Results for the substitution energy, change in volume per atom and distance to the site's neighbours of antimony-doped crystals

We calculated the substitution energy, change in volume per atom and distance to the site's neighbours of 15 antimony-doped crystals with MACE-MPA-0, using MACE, and collected the results in the table below.

| crystal | crystal structure | defect | substitution energy (eV) | change in volume (%) | mean distance to neighbours (Å) |
|---|---|---|---|---|---|
| La5Pb3 | P6_3/mcm | Sb-doped, cell of 32 atoms | −1.173 | −0.6 | 3.566 |
| InNi3 | Cu3Au type | Sb-doped, cell of 32 atoms | −0.699 | −0.3 | 2.627 |
| CdSnP2 | R3m | Sb-doped, cell of 28 atoms | 0.647 | 0.4 | 2.645 |
| Ge2Sn3C | P3m1 | Sb-doped, cell of 24 atoms | 0.373 | 0.7 | 2.624 |
| In6As5P | P3m1 | Sb-doped, cell of 48 atoms | 0.429 | 0.8 | 2.801 |
| Cu2ZnSnS4 | I-4 | Sb-doped, cell of 32 atoms | 1.100 | 1.1 | 2.589 |
| GeSn | P-3m1 | Sb-doped, cell of 36 atoms | −0.016 | 1.6 | 2.800 |
| SiGe6 | Cm | Sb-doped, cell of 28 atoms | 0.462 | 1.6 | 2.633 |
| Zn5Cd2Se2S5 | R3m | Sb-doped, cell of 42 atoms | 2.437 | 1.7 | 2.681 |
| SiGe | P2_1 | Sb-doped, cell of 32 atoms | 0.478 | 1.8 | 2.617 |
| MgZnSe2 | I-42d | Sb-doped, cell of 32 atoms | 3.426 | 1.8 | 2.861 |
| BaSi2 | P4_132 | Sb-doped, cell of 24 atoms | −0.040 | 2.8 | 2.742 |
| CuPtAsS2 | Cmc2_1 | Sb-doped, cell of 30 atoms | 1.772 | 3.1 | 2.703 |
| Ga4PN3 | P-43m | Sb-doped, cell of 32 atoms | 1.822 | 5.6 | 2.561 |
| Si3GeO8 | R-3 | Sb-doped, cell of 24 atoms | 4.412 | 7.6 | 2.036 |

The calculations placed Sb-doped Si3GeO8 at the top of the range in change in volume per atom, with 7.6 %, and Sb-doped La5Pb3 at the bottom, with −0.6 %. A higher substitution energy was, as a rule, accompanied by a larger change in volume per atom. One deviation concerned Sb-doped CdSnP2 and Sb-doped BaSi2. Although Sb-doped CdSnP2 had the higher substitution energy, with 0.647 eV against −0.040 eV, its change in volume per atom (0.4 %) was smaller than that of Sb-doped BaSi2 (2.8 %). Defect energies were computed for neutral defects, taking the pure elements as the reservoir for exchanged atoms.